Data memo: minimum direct gaps of crystals that contain arsenic

Scope: 16 crystals that contain arsenic. Quantities: minimum direct gaps. Method: PBEsol, run in GPAW 26.7.0. Structural relaxation was done separately, with LDA, prior to these calculations. No calculation is needed for the mean atomic mass, which follows from the formula.

| crystal | structure | minimum direct gap (eV) | mean atomic mass (u) |
|---|---|---|---|
| FeAsS | P2_1/c | 0.960 | 54 |
| AlIn2As2P | Cm | 0.753 | 73 |
| Ga4AsP3 | Pmm2 | 1.399 | 56 |
| Al3Ga3As5P | P3m1 | 1.185 | 58 |
| Ga3AlAs4 | Cm | 0.761 | 67 |
| Al2AsP | P3m1 | 1.937 | 40 |
| PtAs2 | C2/c | 0.492 | 115 |
| GaAlAs2 | P-4m2 | 1.227 | 62 |
| PdAs2 | C2/c | 0.503 | 85 |
| B3SbAsP | Imm2 | 0.540 | 43 |
| Ga2InAs3 | Imm2 | 0.246 | 80 |
| Ga2AsP | R3m | 1.188 | 61 |
| Al3SbAsP | Imm2 | 1.176 | 51 |
| Al3GaSbAs3 | Cm | 1.036 | 62 |
| ScAl2InAs4 | P3m1 | 1.011 | 64 |
| CsCd4As3 | P4/mmm | 0.158 | 101 |

Crystals with a larger minimum direct gap mostly have a lower mean atomic mass. One exception is GaAlAs2 against B3SbAsP: GaAlAs2 has the larger minimum direct gap (1.227 eV against 0.540 eV), yet its mean atomic mass is higher (62 u against 43 u). Al2AsP has the largest minimum direct gap in the table, 1.937 eV, and CsCd4As3 the smallest, 0.158 eV. Averaged over the 7 crystals that contain phosphorus, the minimum direct gap is 1.168 eV. Over the remaining crystals it is 0.710 eV.